The table below lists the maximum atomic spin moment and formation energy of 20 crystals of space group P4/mmm that contain platinum, calculated with PBEsol in Quantum ESPRESSO. Unlike the other columns, the mean atomic mass is not a result of the calculations but is obtained from the formula of each crystal.

```
crystal   max. spin moment of an atom (μB)  formation energy (eV/atom)  mean atomic mass (u)
MnFePt2                              3.213                      −0.206                   125
CoNi6Pt                              1.868                      −0.026                    76
Co2Ni5Pt                             1.831                      −0.013                    76
FeCuPt2                              3.212                      −0.163                   127
MnFePt6                              3.741                      −0.263                   160
Fe3Co2Pt                             2.802                      −0.071                    80
Fe3Pd4Pt                             3.121                      −0.087                    99
FeCo6Pt                              2.593                       0.001                    76
MnCoPt6                              3.712                      −0.175                   161
Fe5Co4Pt                             2.831                      −0.057                    71
Fe4Co3Pt                             2.857                      −0.062                    74
Fe6CoPt5                             2.867                      −0.173                   114
FeNi9Pt2                             2.847                      −0.071                    81
MnFe3Pt2                             2.971                       0.001                   102
CoNi9Pt2                             1.870                      −0.039                    81
Fe4Ni3Pt                             2.682                      −0.103                    74
Fe2NiPt                              2.788                      −0.159                    91
MnCo3Pt2                             2.082                       0.018                   104
FePt6Si                              3.381                      −0.290                   157
FeNi5Pt2                             2.953                      −0.113                    92
```

MnFePt6 shows the largest maximum atomic spin moment in the set, 3.741 μB, while the smallest maximum atomic spin moment, 1.831 μB, is found for Co2Ni5Pt. An inverse relation between maximum atomic spin moment and formation energy is apparent. Crystals whose maximum atomic spin moment is larger generally have a lower formation energy, though not in every case. One departure from the trend concerns MnFe3Pt2 and Fe4Ni3Pt. With 2.971 μB against 2.682 μB, MnFe3Pt2 has the larger maximum atomic spin moment, but its formation energy (0.001 eV/atom) is higher than that of Fe4Ni3Pt (−0.103 eV/atom). Averaged over the 15 crystals that contain iron, the maximum atomic spin moment is 2.991 μB. The remaining crystals average 2.273 μB.